The formation energy and lattice parameter a of crystals of space group P-4m2

Using the unnamed code at the r2SCAN+D3(BJ) level, we calculated the formation energy and lattice parameter a of 8 crystals of space group P-4m2. The table summarizes the results.

```
crystal,formation energy (eV/atom),a (Å)
TaAlO4,-3.01,3.375
YTaO4,-3.37,3.555
Zr2HfWO8,-3.19,3.568
Zr3HfO8,-3.77,3.587
CdCl2,-1.31,4.074
In2AsP,-0.36,4.228
Zr3HfS8,-1.66,4.381
Zr3HfSe8,-1.28,4.605
```

A larger lattice parameter a mostly goes with a higher formation energy. Zr3HfO8 departs from this trend: its lattice parameter a of 3.587 Å exceeds the 3.375 Å of TaAlO4, yet its formation energy of −3.77 eV/atom is lower than the −3.01 eV/atom of TaAlO4.